The numbers below are calculated, not measured: defect formation energy and maximum shift of a host atom for 18 carbon vacancies in crystals that contain carbon, obtained with r2SCAN in the unnamed plane-wave code.

| crystal | crystal structure | defect | defect formation energy (eV) | max. shift of a host atom (Å) |
|---|---|---|---|---|
| Zr5Al2C3 | R-3m | C vacancy (site 2 of 2), cell of 29 atoms | 3.366 | 0.074 |
| HfSi7C8 | Pm | C vacancy (site 7 of 8), cell of 31 atoms | 2.224 | 0.354 |
| ZrTa3C4 | P2_1/m | C vacancy (next to 3 Ta and 3 Zr), cell of 31 atoms | 1.174 | 0.093 |
| Ti8C5 | R-3m | C vacancy (site 3 of 3), cell of 25 atoms | 0.016 | 0.076 |
| TaNb2C3 | P2/m | C vacancy (site 2 of 4), cell of 23 atoms | 0.426 | 0.076 |
| Re2C | P6_3/mmc | C vacancy, cell of 23 atoms | 1.872 | 0.029 |
| Nb2WSi3C6 | P3m1 | C vacancy (site 5 of 6), cell of 47 atoms | 1.007 | 0.276 |
| Nb2Si3C5 | P3m1 | C vacancy (site 2 of 5), cell of 39 atoms | 1.951 | 0.240 |
| Ti3MoSi2C6 | C2 | C vacancy (site 1 of 3), cell of 35 atoms | 1.497 | 0.149 |
| ZrTa2C3 | P-3m1 | C vacancy (next to 3 Ta and 3 Zr), cell of 23 atoms | 1.371 | 0.079 |
| GeC | Imm2 | C vacancy (site 1 of 3), cell of 29 atoms | 0.821 | 1.625 |
| Hf8C5 | R-3m | C vacancy (site 3 of 3), cell of 25 atoms | 2.577 | 0.061 |
| Si5GeC4 | Imm2 | C vacancy (site 2 of 2), cell of 29 atoms | 3.892 | 0.478 |
| TiTaNb2C4 | P4mm | C vacancy (next to 5 Nb and 1 Ti), cell of 31 atoms | 0.706 | 0.099 |
| Ti3WC4 | R-3m | C vacancy (next to 3 Ti and 3 W), cell of 31 atoms | 0.318 | 0.075 |
| C | P6_3/mmc | C vacancy, cell of 71 atoms | 6.381 | 0.119 |
| Si4GeC3 | P-43m | C vacancy, cell of 63 atoms | -0.100 | 0.340 |
| Si5Ge3C2 | Cm | C vacancy (site 1 of 2), cell of 29 atoms | 1.279 | 0.844 |

If you compare the maximum shift of a host atom column with the defect formation energy column, there is no clear pattern between them in this set. Of all the entries, the C vacancy in Re2C has the smallest maximum shift of a host atom (0.029 Å), while the C vacancy in GeC has the largest (1.625 Å). All defects here are neutral. Their energies refer to atoms exchanged with the pure elements.